Below are the ionisation energy and mean nearest-neighbour distance of 16 films with (110) faces. All values come from r2SCAN calculations run in the unnamed code.

| crystal | crystal structure | film | ionisation energy (eV) | mean nearest-neighbour distance (Å) |
|---|---|---|---|---|
| Mg2V2O7(110) | C2/m | 5.0 Å | 7.8 | 1.7603 |
| TiO2(110) | rutile | 6.5 Å | 7.8 | 1.8473 |
| BeO(110) | P4_2/mnm | 8.2 Å | 7.4 | 1.5708 |
| ZnCN2(110) | I-42d | 15.5 Å | 6.3 | 1.4007 |
| MgSiP2(110) | I-42d | 4.1 Å | 5.9 | 2.2241 |
| AlN(110) | zinc blende | 13.9 Å | 5.8 | 1.8581 |
| MgHgTe2(110) | I-42d | 13.7 Å | 5.6 | 2.7747 |
| PaYO4(110) | I4_1/amd | 3.8 Å | 5.6 | 2.1475 |
| CuBSe2(110) | I-42d | 5.6 Å | 5.5 | 2.0867 |
| Sr2HfSiO6(110) | Fm-3m | 10.9 Å | 5.3 | 1.9667 |
| BAs(110) | zinc blende | 20.4 Å | 5.2 | 2.0545 |
| HgTe(110) | zinc blende | 6.9 Å | 5.1 | 2.7948 |
| ThBaTe4(110) | C2/m | 17.1 Å | 4.7 | 3.1184 |
| VCoSi(110) | half-Heusler | 15.3 Å | 4.5 | 2.2872 |
| Cs2TlMoF6(110) | Fm-3m | 6.8 Å | 3.5 | 2.2723 |
| Sr2MgSb2(110) | Cmc2_1 | 9.2 Å | 3.2 | 2.9619 |

A close match in mean nearest-neighbour distance (1.8473 Å for TiO2(110), 1.8581 Å for AlN(110)) does not carry over to ionisation energy, which is 7.8 eV for TiO2(110) and 5.8 eV for AlN(110). There is an inverse tendency: where the mean nearest-neighbour distance is larger, the ionisation energy is usually lower. Compare MgSiP2(110) and Sr2HfSiO6(110): the mean nearest-neighbour distance is 2.2241 Å for MgSiP2(110) and 1.9667 Å for Sr2HfSiO6(110), so MgSiP2(110) has the larger mean nearest-neighbour distance. Its ionisation energy is nevertheless higher, at 5.9 eV against 5.3 eV. The 5 crystals that contain oxygen have a mean ionisation energy of 6.8 eV, against 5.0 eV for the others.